Single layers: effective electron mass, energy above the bulk and minimum direct gap

For each of 7 single layers, the table gives effective electron mass, energy above the bulk and minimum direct gap. These are LDA results obtained with CP2K.

| crystal | electron mass (mₑ) | energy above the bulk (J/m²) | minimum direct gap (eV) |
|---|---|---|---|
| ZnCdBr2Cl2 | 0.363 | 0.129 | 3.603 |
| CdBr2 | 0.343 | 0.134 | 3.311 |
| SnS2 | 0.334 | 0.218 | 1.834 |
| SbI3 | 0.324 | 0.152 | 2.268 |
| Ga4Se3S | 0.205 | 0.152 | 2.241 |
| Ti2BrN2Cl | 0.172 | 0.166 | 0.497 |
| As2Te2S | 0.089 | 0.236 | 1.037 |

Effective electron mass ranges from 0.089 mₑ for As2Te2S to 0.363 mₑ for ZnCdBr2Cl2. Crystals with a larger minimum direct gap mostly have a larger effective electron mass as well. Compare SbI3 and SnS2: minimum direct gap 2.268 eV against 1.834 eV, effective electron mass 0.324 mₑ against 0.334 mₑ. Here the larger minimum direct gap comes with an effective electron mass that is smaller. Mean effective electron mass: 0.209 mₑ for the 3 crystals that contain sulfur, 0.300 mₑ for the rest.